### Calculated maximum atomic spin moments of crystals of space group I-4m2

This table gives maximum atomic spin moments for 8 crystals of space group I-4m2. The values are not measured. They were calculated with AM05, using VASP. All structures had first been relaxed with PBEsol. The properties were then calculated with another method. Unlike the other columns, the mean atomic mass is fixed by the formula and needs no calculation.

| crystal | max. spin moment of an atom (μB) | mean atomic mass (u) |
|---|---|---|
| TiVO4 | 0.90 | 27.1 |
| MnCoB2 | 1.49 | 33.9 |
| FeCoB2 | 1.46 | 34.1 |
| VGaCu4O8 | 0.38 | 35.9 |
| GaCu4AsO8 | 0.45 | 37.6 |
| NbGaCu4O8 | 0.50 | 38.9 |
| HfVO4 | 0.99 | 48.9 |
| CrWCN | 1.92 | 65.5 |

There is no clear trend linking the maximum atomic spin moment to the mean atomic mass in this set of crystals. The maximum atomic spin moment is largest for CrWCN, at 1.92 μB, and smallest for VGaCu4O8, at 0.38 μB. Split the table in two groups. The 5 crystals that contain oxygen have a mean maximum atomic spin moment of 0.64 μB, and all others have a mean of 1.62 μB.